### Calculated volume per atom and Debye temperature of crystals that contain lead

Using the unnamed code with HSE06, the volume per atom and Debye temperature were calculated for 8 crystals that contain lead, and the results are collected below.

```json
[
  {"crystal": "SrPbO3 (cubic perovskite)", "volume per atom (Å³)": 14.96, "elastic Debye temperature (K)": 411.33},
  {"crystal": "Cd5PbS6 (C2/m)", "volume per atom (Å³)": 21.27, "elastic Debye temperature (K)": 275.74},
  {"crystal": "CdPbSe2 (P4/mmm)", "volume per atom (Å³)": 26.28, "elastic Debye temperature (K)": 215.36},
  {"crystal": "Cd3PbS4 (Pm-3m)", "volume per atom (Å³)": 21.87, "elastic Debye temperature (K)": 273.81},
  {"crystal": "CdPbS2 (C2/m)", "volume per atom (Å³)": 23.46, "elastic Debye temperature (K)": 231.77},
  {"crystal": "Cd3PbSe4 (Pm-3m)", "volume per atom (Å³)": 24.60, "elastic Debye temperature (K)": 228.86},
  {"crystal": "CdPb3S4 (Pm-3m)", "volume per atom (Å³)": 25.11, "elastic Debye temperature (K)": 238.92},
  {"crystal": "CdPb3Se4 (Pm-3m)", "volume per atom (Å³)": 27.88, "elastic Debye temperature (K)": 208.21}
]
```

Volume per atom and Debye temperature broadly run against each other in this set, with a larger volume per atom usually matched by a lower Debye temperature. CdPb3S4 and CdPbS2 run against this tendency. The volume per atom of CdPb3S4 is larger (25.11 Å³ against 23.46 Å³), yet its Debye temperature is higher (238.92 K against 231.77 K). For the 3 crystals that contain selenium, the volume per atom averages 26.25 Å³. The remaining crystals average 21.33 Å³.